Calculations with PBE in GPAW give the formation energies shown here. The set holds 12 crystals of space group Pna2_1. Unlike the other values, the mean atomic mass is not computed. It is read off the formula.

| crystal | mean atomic mass (u) | formation energy (eV/atom) |
|---|---|---|
| ZnSnN2 | 53.03 | 0.057 |
| MgSiSb2 | 73.98 | -0.048 |
| WMoC | 97.27 | -0.146 |
| ZnGeN2 | 41.51 | -0.161 |
| VWC | 82.26 | -0.354 |
| TiWC | 81.24 | -0.506 |
| MgGeN2 | 31.24 | -0.549 |
| ZnSiN2 | 30.37 | -0.723 |
| GeO2 | 34.88 | -1.570 |
| CrInO3 | 42.96 | -1.693 |
| SiO2 | 20.03 | -2.695 |
| Al2O3 | 20.39 | -2.929 |

At the top of the range is ZnSnN2, with the highest formation energy: 0.057 eV/atom. At the bottom is Al2O3, with -2.929 eV/atom. In most cases, the mean atomic mass is higher when the formation energy is higher. This is a tendency, not a law. Take ZnSnN2 and VWC. ZnSnN2 has the higher formation energy, 0.057 eV/atom against -0.354 eV/atom. But its mean atomic mass is lower, 53.03 u against 82.26 u. A mean formation energy of -2.222 eV/atom holds for the 4 crystals that contain oxygen. The remaining crystals average -0.304 eV/atom.